This table holds calculated values of the work function and mean nearest-neighbour distance for 13 films with (100) faces. All calculations used PBEsol and were run in VASP 6.6.1.

```
crystal	crystal structure	film	work function (eV)	mean nearest-neighbour distance (Å)
NbVS4(100)	Cmmm	8.2 Å	5.273	2.304
Ni3Mo(100)	Pmmn	6.3 Å	5.075	2.458
Ni2CuAg(100)	–	8 Å, Ag at the surface	4.833	2.424
CoPd(100)	Pmmn	7.9 Å	4.600	2.429
CoNiSi(100)	Pnma	9.8 Å	4.440	2.277
AlSb(100)	I-4m2	10.9 Å	4.317	2.820
CeRuPO(100)	P4/nmm	4.0 Å	4.239	2.216
CeAuSb2(100)	P4/nmm	8.8 Å	3.974	2.910
Ti2Mo2CN(100)	Imm2	8.4 Å	3.837	2.018
SrAl4(100)	–	9 Å, Sr at the surface	3.780	2.788
TiCd(100)	P4/nmm	5.7 Å	3.743	2.745
TiWO4(100)	Pmn2_1	7.1 Å	3.712	1.878
ZrTi5N6(100)	C2/m	6.4 Å	3.082	2.080
```

No clear tendency links the mean nearest-neighbour distance to the work function in this table. CeAuSb2(100) has the largest mean nearest-neighbour distance in the table, 2.910 Å, and TiWO4(100) the smallest, 1.878 Å.